The work function, density of states near the Fermi level and surface energy tabulated here were calculated for 11 films with (010) faces. The calculations used LDA and were run in SIESTA.

| crystal | crystal structure | film | work function (eV) | DOS within 0.2 eV of the Fermi level (states/eV per atom) | surface energy (J/m²) |
|---|---|---|---|---|---|
| PdS2(010) | Pbca | 11.2 Å | 5.2 | 0.294 | 0.858 |
| Cu2AgSn(010) | P2_1/m | 6.5 Å | 4.7 | 0.313 | 1.284 |
| IrWO4(010) | Cmmm | 13.4 Å | 4.9 | 0.339 | 1.404 |
| TiVO4(010) | Cmmm | 12.9 Å | 5.4 | 0.385 | 0.716 |
| KYAl8(010) | C2/m | 8.6 Å | 3.7 | 0.417 | 1.003 |
| NiPtGe2(010) | P2_1/m | 3.6 Å | 5.1 | 0.524 | 1.478 |
| TiNbO4(010) | Cmmm | 13.4 Å | 4.6 | 0.531 | 0.857 |
| Nb2AsP(010) | Imm2 | 8.4 Å | 4.6 | 0.712 | 2.970 |
| Ta2VCN2(010) | Amm2 | 4.5 Å | 4.0 | 0.788 | 4.043 |
| FeCoNi(010) | Imm2 | 5.2 Å | 4.7 | 1.313 | 3.430 |
| FeNiPd(010) | Imm2 | 3.5 Å | 4.7 | 1.390 | 2.858 |

The highest density of states near the Fermi level in the table belongs to FeNiPd(010) (1.390 states/eV per atom). The lowest density of states near the Fermi level belongs to PdS2(010) (0.294 states/eV per atom). Taken as a whole, the table suggests that a higher density of states near the Fermi level usually accompanies a higher surface energy. An exception is IrWO4(010) compared with TiNbO4(010): although the surface energy of IrWO4(010) is higher (1.404 J/m² against 0.857 J/m²), its density of states near the Fermi level is lower (0.339 states/eV per atom against 0.531 states/eV per atom). Among the crystals that contain nickel, 3 in all, the mean density of states near the Fermi level comes to 1.076 states/eV per atom, whereas the other entries give a mean of 0.472 states/eV per atom.